Here are elastic constant C12, Young's modulus and elastic constant C44 for 16 crystals that contain magnesium. None of these are measured. They were calculated with SevenNet-0+D3(BJ) in SevenNet.

```
crystal         structure  C12 (GPa)  Young's modulus (GPa)  C44 (GPa)
MgSn5O6              P4mm      67.06                  30.67          1
MgHgTe2              P3m1      36.28                  24.46          8
MgTe             wurtzite      29.70                  23.99          8
Mg2Cd2TeSe3          P3m1      40.25                  33.89         10
MgZnCd2Se4           P3m1      44.19                  35.03         11
Mg2Zn3Cd2Se7          R3m      42.32                  42.40         13
Mg4TeSe3             P3m1      39.39                  46.26         15
Mg2ZnCdS4            P3m1      50.63                  52.24         17
MgCdSn2O6              R3     129.71                 144.16         46
MgZnIn4O8           F-43m     113.71                 130.10         58
Mg2SiSnO6              R3     143.78                 215.06         69
MgZnCo4O8           F-43m     256.13                 152.43         73
MgO           zinc blende     109.30                 124.50         77
Mg2SiGeO6              R3     140.79                 252.70         83
MgZnGa4O8           F-43m     146.19                 174.77         96
MgZnAl4O8           F-43m     151.52                 233.37        124
```

As a rule, a higher Young's modulus comes with a higher elastic constant C44. The rule is not strict. MgCdSn2O6 and MgO are one exception. The Young's modulus of MgCdSn2O6 is higher (144.16 GPa against 124.50 GPa). But its elastic constant C44 is lower (46 GPa against 77 GPa). Now a series with one element going down a group: MgZnAl4O8 233.37 GPa, MgZnGa4O8 174.77 GPa, MgZnIn4O8 130.10 GPa. The Young's modulus falls at each step.